Density, mean nearest-neighbour distance and formation energy of crystals that contain selenium, a worked exercise

Consider the following 17 crystals that contain selenium. Their density, mean nearest-neighbour distance and formation energy were calculated using UPET 0.3.1 at the PET-OMat-S level, and the results are given in the table.

| crystal | structure | density (g/cm³) | mean nearest-neighbour distance (Å) | formation energy (eV/atom) |
|---|---|---|---|---|
| SnPbSeS | P4/mmm | 6.6 | 3.0163 | −0.482 |
| Pb4SeS3 | Cmmm | 7.5 | 3.0113 | −0.551 |
| Sn4TeSeS2 | C2/m | 5.6 | 2.9762 | −0.380 |
| InAgSe2 | P4/mmm | 6.9 | 2.8162 | −0.283 |
| MgSe | NiAs type | 4.1 | 2.7578 | −1.224 |
| Ge3SeS2 | P2/m | 4.8 | 2.7433 | −0.195 |
| La2BeSb2Se | P-6m2 | 4.6 | 2.7352 | −0.670 |
| Mg2Hg6Te6SeS | R3m | 6.5 | 2.7177 | −0.347 |
| BaLi2SnSe4 | P-42_1m | 4.0 | 2.6623 | −0.933 |
| Mg2Pb2SeS3 | P3m1 | 4.4 | 2.6237 | −0.854 |
| ZnHg5Se5S | Pm | 7.2 | 2.6136 | −0.256 |
| CdHgSeS | R3m | 6.2 | 2.6074 | −0.378 |
| Li2Se | antifluorite | 2.9 | 2.5977 | −1.274 |
| MgSe | R3m | 3.2 | 2.5957 | −1.253 |
| TlMo6Se8 | R-3 | 6.9 | 2.5788 | −0.513 |
| MgCuSe2 | R3m | 4.3 | 2.4592 | −0.603 |
| Zn3SeS2 | P6_3mc | 4.4 | 2.3788 | −0.771 |

The formation energy is highest for Ge3SeS2 (−0.195 eV/atom) and lowest for Li2Se (−1.274 eV/atom). Crystals with a higher density tend, on the whole, to have a higher formation energy as well. Compare Pb4SeS3 with Ge3SeS2. The density of Pb4SeS3 is higher (7.5 g/cm³ against 4.8 g/cm³), while its formation energy is lower (−0.551 eV/atom against −0.195 eV/atom). Taking the 3 crystals that contain mercury on their own, we find a mean formation energy of −0.327 eV/atom. For the remainder the mean is −0.713 eV/atom.